Minimum direct gap and electron affinity calculated for films with (11-20) faces that contain tellurium

Calculated values of the minimum direct gap and electron affinity are reported for 13 films with (11-20) faces that contain tellurium. All calculations were performed with the unnamed plane-wave code at the PBEsol level.

| crystal | crystal structure | film | minimum direct gap (eV) | electron affinity (eV) |
|---|---|---|---|---|
| Cd5TeSeS3(11-20) | R3m | 8.5 Å | 1.4 | 4.256 |
| Sc2Tl5Bi3Te10(11-20) | – | 11 Å, Sc at the surface | 0.8 | 4.113 |
| Pb3TeSeS(11-20) | P3m1 | 6.5 Å | 0.8 | 4.046 |
| MgHgTe2(11-20) | R3m | 6.9 Å | 1.3 | 3.957 |
| ZnHgTeSe(11-20) | P3m1 | 6.4 Å | 1.5 | 3.908 |
| GeSn4Te5(11-20) | R-3m | 4.4 Å | 0.6 | 3.866 |
| Pb5Te2Se2S(11-20) | R3m | 8.8 Å | 1.0 | 3.784 |
| CdTe(11-20) | wurtzite | 9.2 Å | 1.7 | 3.756 |
| TlBiTe2(11-20) | R-3m | 4.5 Å | 1.0 | 3.756 |
| ZnCdTe2(11-20) | P3m1 | 11.0 Å | 1.6 | 3.663 |
| Mg2Zn2TeSe3(11-20) | – | 8 Å, Te at the surface | 2.2 | 3.634 |
| Zn4HgTe2Se3(11-20) | R3m | 4.2 Å | 2.1 | 3.419 |
| Mg2TeS(11-20) | P3m1 | 4.3 Å | 2.6 | 3.176 |

The largest minimum direct gap is found for Mg2TeS(11-20) (2.6 eV), the smallest for GeSn4Te5(11-20) (0.6 eV). A larger electron affinity is generally accompanied by a smaller minimum direct gap, although the trend is not strict.

An exception is provided by Cd5TeSeS3(11-20) and GeSn4Te5(11-20): Cd5TeSeS3(11-20) has the larger electron affinity (4.256 eV against 3.866 eV), yet its minimum direct gap is larger (1.4 eV against 0.6 eV). A further exception was found for ZnHgTeSe(11-20) and TlBiTe2(11-20). The larger electron affinity was obtained for ZnHgTeSe(11-20) (3.908 eV against 3.756 eV), yet its minimum direct gap (1.5 eV) is larger than that of TlBiTe2(11-20) (1.0 eV). Averaged over the 3 crystals that contain magnesium, the minimum direct gap amounts to 2.0 eV. The average over the rest of the table is 1.2 eV. Although the electron affinities of ZnHgTeSe(11-20) and GeSn4Te5(11-20) are almost equal, at 3.908 eV and 3.866 eV, their minimum direct gaps differ markedly, at 1.5 eV and 0.6 eV.